Crystals that contain chlorine, calculated longitudinal speed of sound, Debye temperature and density

The following longitudinal speed of sound, Debye temperature and density of 16 crystals that contain chlorine come from calculations I ran in MACE with MACE-MPA-0.

\begin{tabular}{lrrrr}
\hline
crystal & structure & longitudinal speed of sound (km/s) & elastic Debye temperature (K) & density (g/cm³) \\
\hline
Ag2ICl & R-3m & 2.647 & 111.0 & 6.130 \\
Cs2BrCl & P4/mmm & 2.375 & 122.6 & 3.999 \\
Cs2TiCl6 & Fm-3m & 2.093 & 124.4 & 2.938 \\
Cs2SnCl6 & Fm-3m & 2.318 & 139.0 & 3.182 \\
SrHgPCl & Pmm2 & 2.674 & 148.9 & 4.875 \\
Cu2BiCl & R3m & 3.008 & 153.9 & 6.942 \\
Cs2Sr2Br3Cl3 & P-4m2 & 3.118 & 162.1 & 3.231 \\
CsRbAgAsCl6 & F-43m & 3.157 & 163.1 & 3.466 \\
Cs2SnPbCl6 & P4/mmm & 3.181 & 171.0 & 3.620 \\
CuCl & wurtzite & 3.462 & 186.7 & 4.097 \\
LaY3Cl12 & P-6 & 3.466 & 212.5 & 3.356 \\
La2Te2BrCl & Pmc2\_1 & 3.864 & 222.6 & 6.052 \\
LaYCl6 & P-3 & 3.850 & 234.9 & 3.503 \\
ErBi2ClO4 & P4/mmm & 3.642 & 248.6 & 8.315 \\
MgZr2As3Cl & P4/mmm & 4.760 & 311.1 & 4.961 \\
Li2MnCl4 & I4/mmm & 5.038 & 355.1 & 2.483 \\
\hline
\end{tabular}

Crystals with a higher longitudinal speed of sound mostly have a higher Debye temperature as well. Ag2ICl goes against this. Its longitudinal speed of sound is higher than that of Cs2TiCl6 (2.647 km/s against 2.093 km/s), yet its Debye temperature is lower (111.0 K against 124.4 K). Li2MnCl4 has the highest longitudinal speed of sound in the table, at 5.038 km/s, and Cs2TiCl6 the lowest, at 2.093 km/s.